# Table of band gaps for crystals of space group P-3m1

For 7 crystals of space group P-3m1 we calculated the band gaps with B3LYP in the unnamed code, and the results are gathered in the table below. These calculations start from structures that had already been relaxed with PBE. Unlike the other columns, the mean atomic mass comes straight from the formula rather than from the calculations.

```
crystal     band gap (eV)  mean atomic mass (u)
Gd2O3               5.913                    72
La2O3               5.760                    65
GdScO3              5.470                    50
Sc2O3               5.409                    28
Ba3Nb2ZnO9          4.668                    54
GdSc2InO6           3.770                    46
ScInO3              2.187                    42
```

Gd2O3 shows the largest band gap in this set, 5.913 eV, and ScInO3 the smallest, 2.187 eV. Sorting the table by mean atomic mass shows the band gap mostly rising with it, so crystals with a higher mean atomic mass usually have a larger band gap. The tendency does not hold for GdSc2InO6 and Sc2O3. Although the mean atomic mass of GdSc2InO6 is higher (46 u against 28 u), its band gap is smaller than that of Sc2O3 (3.770 eV against 5.409 eV). The 4 crystals that contain scandium have a mean band gap of 4.209 eV, while the others average 5.447 eV.